For 17 crystals of space group P6/mmm, the density and volume per atom were calculated with PBE, using the unnamed code, and are listed below. The mean atomic mass is taken from the formula, not calculated.

\begin{tabular}{lrrr}
\hline
crystal & mean atomic mass (u) & density (g/cm³) & volume per atom (Å³) \\
\hline
TiH6 & 8 & 2.7 & 4.8 \\
Be7S & 12 & 1.8 & 11.1 \\
Be3Tl & 58 & 6.7 & 14.3 \\
SiP5 & 30 & 3.2 & 15.9 \\
Mg2O & 22 & 2.1 & 17.1 \\
Nb2SiN & 57 & 5.4 & 17.4 \\
Au2TeS3 & 103 & 8.9 & 19.2 \\
Mg7O & 23 & 1.8 & 21.2 \\
MgHf2O & 99 & 7.7 & 21.4 \\
Nb2Te & 104 & 8.0 & 21.6 \\
Li2Hf2O & 77 & 5.8 & 22.1 \\
Si4P & 29 & 2.1 & 22.7 \\
In2Te2O & 100 & 6.0 & 27.8 \\
Sc2GaP3 & 42 & 2.5 & 28.4 \\
Cs3LaF2 & 96 & 4.2 & 38.1 \\
Ba2Ca & 105 & 3.2 & 54.9 \\
Ge5I3 & 93 & 2.7 & 56.5 \\
\hline
\end{tabular}

For Au2TeS3 and Ba2Ca, the mean atomic mass nearly coincides (103 u, 105 u), while the density separates them (8.9 g/cm³, 3.2 g/cm³). Crystals with a higher mean atomic mass tend to have a higher density. The tendency does not hold for Ba2Ca compared with Be3Tl. Although the mean atomic mass of Ba2Ca is higher, at 105 u against 58 u, its density of 3.2 g/cm³ is lower than the 6.7 g/cm³ of Be3Tl. Density equals mean atomic mass over volume per atom. For Ba2Ca the volume per atom is 54.9 Å³, for Be3Tl it is 14.3 Å³. The extra room taken by the atoms of Ba2Ca makes it less dense than Be3Tl despite their greater mass. A mean density of 7.6 g/cm³ is found for the 3 crystals that contain tellurium, compared with 3.7 g/cm³ for the rest.